Crystals of space group P3m1: effective electron mass and band gap

The table lists the effective electron mass and band gap of 6 crystals of space group P3m1, calculated with LDA+SOC in GPAW. Before these calculations, the structures were relaxed with PBEsol. The mean atomic mass comes from the formula alone, not from the calculations.

| crystal | electron mass (mₑ) | band gap (eV) | mean atomic mass (u) |
|---|---|---|---|
| Ga3AsP2 | 0.080 | 1.03 | 57.67 |
| CaZnTeSe | 0.113 | 1.04 | 78.01 |
| ZnBeTeSe | 0.194 | 0.83 | 70.24 |
| Mg3Te2S | 0.202 | 1.18 | 60.03 |
| AlGa2P3 | 0.356 | 1.43 | 43.23 |
| Ga2BP3 | 0.377 | 0.71 | 40.53 |

The effective electron mass ranges from 0.080 mₑ for Ga3AsP2 to 0.377 mₑ for Ga2BP3. A higher mean atomic mass generally goes with a smaller effective electron mass. ZnBeTeSe and Ga3AsP2 run against this tendency. ZnBeTeSe has the higher mean atomic mass, 70.24 u against 57.67 u, but its effective electron mass, 0.194 mₑ, is larger than the 0.080 mₑ of Ga3AsP2. Averaged over the 3 crystals that contain tellurium, the effective electron mass is 0.170 mₑ. Averaged over the others, it is 0.271 mₑ.